Below are volume per atom and density of states near the Fermi level of 12 crystals of space group P4/mmm that contain iridium. All values were calculated in VASP 6.6.1 with PBEsol.

```
crystal,volume per atom (Å³),DOS within 0.2 eV of the Fermi level (states/eV per atom)
Ti4Au3Ir,16.1,1.415
Ti4Cu3Ir,14.1,1.168
CuIr2,15.0,1.395
Al4CuIr,16.6,0.405
Sr2TiIrO6,12.0,0.374
Ti4Ag3Ir,16.2,1.294
Nb4Cu3Ir,14.8,0.751
Ga2Ir,17.2,0.446
Co2IrSi3,11.3,0.666
HfIr,16.9,0.749
Cu7Ir,11.8,0.459
Co2NiPt4Ir,13.5,1.569
```

These entries show no clear dependence of the volume per atom on the density of states near the Fermi level. Co2NiPt4Ir has the highest density of states near the Fermi level (1.569 states/eV per atom), Sr2TiIrO6 the lowest density of states near the Fermi level (0.374 states/eV per atom).